We calculated the Debye temperature, shear modulus and elastic constant C11 of 9 crystals of four elements. The method was PET-OMat-S, and the program was UPET 0.3.1.

<table>
<tr><th>crystal</th><th>elastic Debye temperature (K)</th><th>shear modulus (GPa)</th><th>C11 (GPa)</th></tr>
<tr><td>Rb2CuPbBr6 (Fm-3m)</td><td>134.06</td><td>7.55</td><td>33.2</td></tr>
<tr><td>Y4MgScRh2 (R-3m)</td><td>199.77</td><td>16.20</td><td>87.9</td></tr>
<tr><td>AlCdSbSe (R3m)</td><td>224.76</td><td>20.77</td><td>76.1</td></tr>
<tr><td>Cs2TlNiF6 (Fm-3m)</td><td>248.71</td><td>22.69</td><td>86.4</td></tr>
<tr><td>SrMoGeO6 (P312)</td><td>412.97</td><td>41.60</td><td>216.4</td></tr>
<tr><td>Ta2Nb2WP5 (R-3m)</td><td>329.99</td><td>56.61</td><td>234.4</td></tr>
<tr><td>Co4Mo4SiGe3 (P-43m)</td><td>375.17</td><td>61.37</td><td>254.2</td></tr>
<tr><td>FeNi4Pd2Pt (P4mm)</td><td>369.51</td><td>76.52</td><td>239.6</td></tr>
<tr><td>MnFe2Co5Pt2 (P4mm)</td><td>375.59</td><td>78.01</td><td>250.5</td></tr>
</table>

MnFe2Co5Pt2 has the highest shear modulus in the table, 78.01 GPa. Rb2CuPbBr6 has the lowest, 7.55 GPa. As a rule, the shear modulus is higher where the elastic constant C11 is higher. The rule does not always hold. AlCdSbSe and Y4MgScRh2 are a counterexample. With 87.9 GPa against 76.1 GPa, Y4MgScRh2 has the higher elastic constant C11. But its shear modulus is lower: 16.20 GPa, against 20.77 GPa for AlCdSbSe.